The following 11 films that contain iron were calculated with PW91 in VASP, and the table gives their maximum atomic spin moment and work function. All calculations used geometries relaxed beforehand with PBE.

```
crystal	crystal structure	film	max. spin moment of an atom (μB)	work function (eV)
Fe2Ni(001)	I4/mmm	11.1 Å	2.8	4.66
Fe3C(100)	–	8 Å, Fe at the surface	2.7	4.19
FeB(001)	Pnma	8.0 Å	1.9	4.76
Fe3Pt(111)	Cu3Au type	8.6 Å	2.8	4.87
FeCo(010)	P2_1/m	16.0 Å	2.7	4.82
FeCo5Ru(100)	–	8 Å, Ru at the surface	2.6	4.58
Fe3Si(111)	Cu3Au type	8.3 Å	2.2	4.84
Fe2Co5(001)	–	12 Å, Fe at the surface	2.7	4.72
Fe3Co2Pt(010)	Cmmm	17.5 Å	3.0	4.64
FeNi(11-20)	R-3m	8.8 Å	2.9	4.34
FeCl2(100)	rutile	14.9 Å	3.5	5.90
```

The largest maximum atomic spin moment in the table belongs to FeCl2(100) (3.5 μB), the smallest to FeB(001) (1.9 μB). No clear relation between the maximum atomic spin moment and the work function is apparent in this table.